The data set covers 12 oxygen vacancies. Their outward shift of the neighbours and maximum shift of a host atom are computed values, from MACE-MPA-0 calculations run in MACE.

| crystal | crystal structure | defect | mean outward shift of neighbours (Å) | max. shift of a host atom (Å) |
|---|---|---|---|---|
| SnO | – | O vacancy, sheet, cell of 35 atoms | 0.129 | 0.3 |
| Ba3Ti2TaO9 | P-3m1 | O vacancy (next to 1 Ta and 1 Ti), cell of 29 atoms | 0.113 | 0.1 |
| BaSr2O3 | P-3m1 | O vacancy (next to 6 Sr), cell of 23 atoms | 0.109 | 0.1 |
| Cd2SnO4 | Pbam | O vacancy (1-fold site), cell of 27 atoms | 0.099 | 0.1 |
| ZrHf2TiO8 | Pm | O vacancy (site 2 of 8), cell of 23 atoms | 0.082 | 0.2 |
| ZrTiO4 | P2_1/m | O vacancy (site 1 of 4), cell of 23 atoms | 0.047 | 0.2 |
| WO3 | P4/nmm | O vacancy (next to 1 W), cell of 31 atoms | 0.029 | 0.2 |
| ScAlCu2O4 | P-3m1 | O vacancy (next to 1 Cu and 3 Sc), cell of 31 atoms | −0.043 | 0.2 |
| Al4Bi2O9 | Pbam | O vacancy (site 3 of 4), cell of 29 atoms | −0.045 | 0.5 |
| Zn2CdO3 | P3m1 | O vacancy (next to 3 Cd and 1 Zn), cell of 23 atoms | −0.160 | 0.3 |
| InCu7O4 | P2/m | O vacancy (3-fold site), cell of 23 atoms | −0.266 | 0.4 |
| LuScSi2O7 | C2 | O vacancy (site 3 of 4), cell of 32 atoms | −0.367 | 0.4 |

Across the set, outward shift of the neighbours ranges from −0.367 Å for the O vacancy in LuScSi2O7 to 0.129 Å for the O vacancy in SnO. As a rule, though not without exception, a larger outward shift of the neighbours is accompanied by a smaller maximum shift of a host atom in this set. The O vacancy in SnO and the O vacancy in Cd2SnO4 go against this tendency. The outward shift of the neighbours of the O vacancy in SnO is larger (0.129 Å compared with 0.099 Å), but its maximum shift of a host atom, at 0.3 Å, is larger than the 0.1 Å of the O vacancy in Cd2SnO4.